Crystals that contain tellurium: calculated density and mean nearest-neighbour distance

Here we look at 13 crystals that contain tellurium. Their density and mean nearest-neighbour distance, as listed below, are results of calculations with SevenNet-l3i5, performed in SevenNet. The mean atomic mass is included for comparison. It is fixed by the formula and is not a computed result.

```
crystal     structure  mean atomic mass (u)  density (g/cm³)  mean nearest-neighbour distance (Å)
TeS3            Im-3m                  55.9             4.57                                2.729
Li2AuAsTe4      P-42m                  99.5             5.53                                2.677
ZnTe           P6_3mc                  96.5             5.41                                2.677
ZnCu2GeTe4      I-42m                  96.9             5.75                                2.602
GaInTe2          P2/m                 109.9             6.31                                3.026
MnPtTe2         P-3m1                 126.3             9.31                                2.829
WMo2TeO12          P4                  43.5             5.22                                1.883
Pb2TeSe        P4/mmm                 155.2             7.83                                3.200
MgCdTe2         I-42d                  98.0             4.59                                2.830
Cd5Te4Se        I-4m2                 115.1             5.46                                2.821
Cd5Te2SeS2      I-4m2                  96.0             5.19                                2.684
Cd2TeSe         P-4m2                 107.8             5.42                                2.749
Cd4Te3Se         Pmm2                 113.9             5.45                                2.788
```

The mean nearest-neighbour distance ranges from 1.883 Å for WMo2TeO12 to 3.200 Å for Pb2TeSe. The table suggests a connection between mean nearest-neighbour distance and mean atomic mass. Crystals with a larger mean nearest-neighbour distance usually show a higher mean atomic mass as well.

Not every crystal fits this picture. For TeS3 the mean nearest-neighbour distance is 2.729 Å, which is larger than the 2.602 Å of ZnCu2GeTe4, but for ZnCu2GeTe4 the mean atomic mass is 96.9 u, and that of TeS3, 55.9 u, is lower. Compare TeS3 with Cd2TeSe. With a mean nearest-neighbour distance of 2.729 Å and 2.749 Å respectively, they are very close in this respect, whereas the mean atomic mass is 55.9 u for TeS3 and 107.8 u for Cd2TeSe.